Minimum direct gap, volume per atom and formation energy in crystals of space group P2_1

Below are minimum direct gap, volume per atom and formation energy for 7 crystals of space group P2_1. The values come from rev-vdW-DF2 calculations run in VASP. Mean atomic mass is a property of the formula, not a result of these runs.

```json
[
  {"crystal": "GaAsP2S6", "mean atomic mass (u)": 40, "minimum direct gap (eV)": 0.9, "volume per atom (Å³)": 22.2, "formation energy (eV/atom)": -0.282},
  {"crystal": "Ge4Se3S", "mean atomic mass (u)": 70, "minimum direct gap (eV)": 1.0, "volume per atom (Å³)": 22.8, "formation energy (eV/atom)": -0.284},
  {"crystal": "GaAsP2Te6", "mean atomic mass (u)": 97, "minimum direct gap (eV)": 0.3, "volume per atom (Å³)": 29.1, "formation energy (eV/atom)": 0.103},
  {"crystal": "GaAsP2Se6", "mean atomic mass (u)": 68, "minimum direct gap (eV)": 0.6, "volume per atom (Å³)": 24.7, "formation energy (eV/atom)": -0.074},
  {"crystal": "GeSn3O4", "mean atomic mass (u)": 62, "minimum direct gap (eV)": 1.5, "volume per atom (Å³)": 18.2, "formation energy (eV/atom)": -1.327},
  {"crystal": "PdPtSe3S", "mean atomic mass (u)": 95, "minimum direct gap (eV)": 0.7, "volume per atom (Å³)": 21.7, "formation energy (eV/atom)": -0.268},
  {"crystal": "PdPtSe2S2", "mean atomic mass (u)": 87, "minimum direct gap (eV)": 0.7, "volume per atom (Å³)": 21.0, "formation energy (eV/atom)": -0.303}
]
```

Crystals with a larger minimum direct gap mostly have a lower formation energy. The tendency does not always hold. For GaAsP2S6, the minimum direct gap is larger than for PdPtSe2S2 (0.9 eV against 0.7 eV), and still its formation energy is higher (-0.282 eV/atom against -0.303 eV/atom). Only one element changes in the series GaAsP2S6 0.9 eV, GaAsP2Se6 0.6 eV, GaAsP2Te6 0.3 eV. The minimum direct gap falls at every step down the group. The minimum direct gap ranges from 0.3 eV for GaAsP2Te6 to 1.5 eV for GeSn3O4. Averaged over the 3 crystals that contain gallium, the minimum direct gap comes to 0.6 eV. Over the others it comes to 1.0 eV.